Point defects in crystals that contain oxygen: maximum atomic spin moment, change in volume per atom and gap between filled and empty levels

The table lists the maximum atomic spin moment, change in volume per atom and gap between filled and empty levels of 10 point defects in crystals that contain oxygen. All values were calculated with PBEsol in the unnamed code.

```
crystal    crystal structure                                           defect  max. spin moment of an atom (μB)  change in volume (%)  gap between filled and empty levels (eV)
WO3                   P4/ncc                                           25% Er                               3.1                   7.9                                      0.00
MgZn2O3                 P3m1                       Ag-doped, cell of 48 atoms                               0.3                   1.1                                      0.00
ZrO2                  P2_1/c                       Zn-doped, cell of 24 atoms                               0.4                  -0.1                                      0.00
CaCdC2O6                 R-3                       Ag-doped, cell of 40 atoms                               0.4                  -0.7                                      0.00
La2ScInO6             P2_1/c                       Pb-doped, cell of 40 atoms                               0.1                   2.0                                      0.00
SiO2                    C2/c                       Yb-doped, cell of 36 atoms                               1.0                   8.5                                      0.02
HfO2                P4_2/nmc                       Er-doped, cell of 24 atoms                               3.1                   0.8                                      0.26
GdBi2ClO4             P4/mmm  12.5% Sn, −3% biaxial strain in the (001) plane                               6.8                  -0.6                                      0.35
LaAlO3                  R-3c                       Er-doped, cell of 40 atoms                               2.8                  -0.8                                      0.70
Bi2SeO2               I4/mmm                       Gd-doped, cell of 25 atoms                               6.8                  -0.5                                      0.87
```

The maximum atomic spin moment generally increases with the gap between filled and empty levels. This holds for most, though not necessarily all, of the crystals. Yb-doped SiO2 and WO3 with 25% Er run against this trend. Yb-doped SiO2 has the larger gap between filled and empty levels (0.02 eV against 0.00 eV). Yet its maximum atomic spin moment is smaller, at 1.0 μB against 3.1 μB.